### Computed values of defect formation energy, maximum shift of a host atom and density of states near the Fermi level for point defects in crystals that contain molybdenum

Calculations with PBE in VASP were carried out for 11 point defects in crystals that contain molybdenum. The table gives the resulting defect formation energy, maximum shift of a host atom and density of states near the Fermi level.

<table>
<tr><th>crystal</th><th>crystal structure</th><th>defect</th><th>defect formation energy (eV)</th><th>max. shift of a host atom (Å)</th><th>DOS within 0.4 eV of the Fermi level (states/eV per atom)</th></tr>
<tr><td>TaWMoP3</td><td>P3m1</td><td>W-on-Ta antisite, cell of 24 atoms</td><td>0.967</td><td>0.028</td><td>0.42</td></tr>
<tr><td>VMoN2</td><td>P-3m1</td><td>V vacancy, cell of 35 atoms</td><td>2.690</td><td>0.134</td><td>0.45</td></tr>
<tr><td>TiMoN</td><td>P31m</td><td>Mo interstitial, cell of 28 atoms</td><td>7.286</td><td>2.018</td><td>0.55</td></tr>
<tr><td>TaAl6Cu2Mo2</td><td>Cm</td><td>Cu-on-Al antisite (next to 5 Al, 3 Cu, 2 Mo and 2 Ta), cell of 33 atoms</td><td>0.992</td><td>0.201</td><td>0.51</td></tr>
<tr><td>WMo3N4</td><td>P-6m2</td><td>N vacancy (next to 3 Mo and 3 W), cell of 31 atoms</td><td>1.464</td><td>0.034</td><td>0.44</td></tr>
<tr><td>Al5Mo</td><td>P6_322</td><td>Al vacancy (site 3 of 3), cell of 35 atoms</td><td>2.004</td><td>0.137</td><td>0.30</td></tr>
<tr><td>TiMoC</td><td>P3m1</td><td>Ti-on-Mo antisite, cell of 27 atoms</td><td>-0.563</td><td>0.019</td><td>0.64</td></tr>
<tr><td>TiAl5CoMo</td><td>P4/mmm</td><td>Al vacancy (next to 8 Al and 4 Mo), cell of 31 atoms</td><td>1.873</td><td>0.088</td><td>0.83</td></tr>
<tr><td>W3MoN4</td><td>Cm</td><td>W vacancy (site 3 of 3), cell of 23 atoms</td><td>-2.304</td><td>0.093</td><td>0.42</td></tr>
<tr><td>MoN</td><td>P6_3/mmc</td><td>N interstitial, cell of 33 atoms</td><td>3.821</td><td>0.780</td><td>0.40</td></tr>
<tr><td>TaWMo2P4</td><td>Cm</td><td>P vacancy (next to 3 Mo, 1 Ta and 2 W), cell of 23 atoms</td><td>3.153</td><td>0.070</td><td>0.54</td></tr>
</table>

Of the crystals in the table, the Al vacancy in TiAl5CoMo has the highest density of states near the Fermi level (0.83 states/eV per atom) and the Al vacancy in Al5Mo the lowest (0.30 states/eV per atom). Comparing the density of states near the Fermi level with the maximum shift of a host atom across the table reveals no clear pattern. Averaged over the 3 crystals that contain titanium, the density of states near the Fermi level is 0.67 states/eV per atom. For the others the average is 0.43 states/eV per atom. The defects are neutral, and their energies refer to atoms exchanged with the pure elements.